In this example, Quantum ESPRESSO and PBEsol were used to calculate the density of states near the Fermi level, work function and net spin moment per atom for 13 films that contain boron, and the results are collected in the table below.

| crystal | crystal structure | film | DOS within 0.2 eV of the Fermi level (states/eV per atom) | work function (eV) | net moment per atom (μB) |
|---|---|---|---|---|---|
| CrB2(11-20) | P6/mmm | 7.4 Å | 0.60 | 5.61 | 0.13 |
| Fe3Co2Ni5B10(010) | – | 7 Å, Co at the surface | 0.56 | 5.05 | 0.16 |
| Co3B(001) | Pnma | 10.9 Å | 1.05 | 5.04 | 0.92 |
| Mn4BP3(100) | – | 10 Å, B at the surface | 0.63 | 5.01 | 0.76 |
| Fe5B3P2(001) | – | 7 Å, P at the surface | 0.63 | 4.99 | 0.53 |
| FeNiB2(010) | Amm2 | 4.3 Å | 0.76 | 4.85 | 0.36 |
| FeCoMoB4(001) | – | 12 Å, Fe at the surface | 0.35 | 4.71 | 0.21 |
| Ga2Fe3B10(010) | – | 8 Å, Ga at the surface | 0.25 | 4.63 | 0.09 |
| FeCoNi2B2(110) | Fmm2 | 3.6 Å | 0.81 | 4.62 | 0.68 |
| Fe2B(101) | I4/mcm | 8.0 Å | 0.79 | 4.41 | 1.32 |
| Mn2AlB2(100) | Cmmm | 5.7 Å | 0.54 | 4.31 | 0.52 |
| Ga2Fe5B3(001) | – | 7 Å, Ga at the surface | 0.71 | 4.30 | 0.65 |
| AlCo3B2(010) | – | 11 Å, Al at the surface | 0.66 | 3.13 | 0.08 |

A quick scan shows that the net spin moment per atom ranges from 0.08 μB for AlCo3B2(010) up to 1.32 μB for Fe2B(101). As a general pattern, the density of states near the Fermi level tends to be higher where the net spin moment per atom is larger. Some crystals may not follow it. Not every pair follows it. Compare Mn2AlB2(100) and AlCo3B2(010): the net spin moment per atom of Mn2AlB2(100) is 0.52 μB, that of AlCo3B2(010) is 0.08 μB, but for the density of states near the Fermi level we find 0.54 states/eV per atom for Mn2AlB2(100) and 0.66 states/eV per atom for AlCo3B2(010), so the density of states near the Fermi level of Mn2AlB2(100) is lower.